Unnamed-code calculations with HISS give the density and mean nearest-neighbour distance of the 12 crystals that contain copper listed here. Mean atomic masses are taken from the formulas rather than computed.

| crystal | density (g/cm³) | mean nearest-neighbour distance (Å) | mean atomic mass (u) |
|---|---|---|---|
| GaCu5Hg2 (Fmmm) | 11.3 | 2.59 | 98.6 |
| CuPt2 (I4/mmm) | 17.9 | 2.66 | 151.2 |
| Cu3AsS4 (P-43m) | 4.5 | 2.24 | 49.2 |
| ZnGaCuSe3 (Cm) | 5.4 | 2.40 | 72.6 |
| Cu2ZnSnS4 (I-4) | 4.6 | 2.34 | 54.9 |
| TlCuTe2 (I-42d) | 7.0 | 2.66 | 130.8 |
| Sr2NiCuP2 (P-6m2) | 4.9 | 2.59 | 59.9 |
| Cu2Rh (CdI2 type) | 10.1 | 2.57 | 76.7 |
| Cu5Pt3 (R-3m) | 14.1 | 2.64 | 112.9 |
| Al2CuIr (Heusler) | 9.7 | 2.58 | 77.4 |
| Co2NiCuSn4 (C2/m) | 8.8 | 2.54 | 89.4 |
| InCuSe2 (R-3m) | 6.8 | 2.73 | 84.1 |

Where the mean nearest-neighbour distance is larger, the mean atomic mass is usually higher too. Counter to this, the mean atomic mass of Sr2NiCuP2 (59.9 u) is lower than that of Co2NiCuSn4 (89.4 u), although Sr2NiCuP2 has the larger mean nearest-neighbour distance (2.59 Å against 2.54 Å). Extremes of mean nearest-neighbour distance: InCuSe2 at 2.73 Å and Cu3AsS4 at 2.24 Å.